For 7 crystals of two elements, we calculated the elastic constant C33 and volume per atom with PBEsol, using CP2K 2026.2, and collect the results here.

```
crystal          C33 (GPa)  volume per atom (Å³)
SiPb3 (P-4m2)        42.96                 37.02
Si3Ge (P-4m2)       141.55                 21.05
GeS (R3m)            57.86                 19.96
TaAs (P-62m)        249.15                 19.85
NiSe (P4_2/mmc)     176.29                 18.53
WO3 (P4/nmm)        230.38                 13.73
Y2O3 (P-3m1)        187.22                 13.33
```

The largest volume per atom in the table belongs to SiPb3 (37.02 Å³), the smallest to Y2O3 (13.33 Å³). Crystals with a higher elastic constant C33 tend to have a smaller volume per atom. Compare TaAs and Y2O3: TaAs has the higher elastic constant C33, 249.15 GPa against 187.22 GPa, yet its volume per atom of 19.85 Å³ is larger than the 13.33 Å³ found for Y2O3.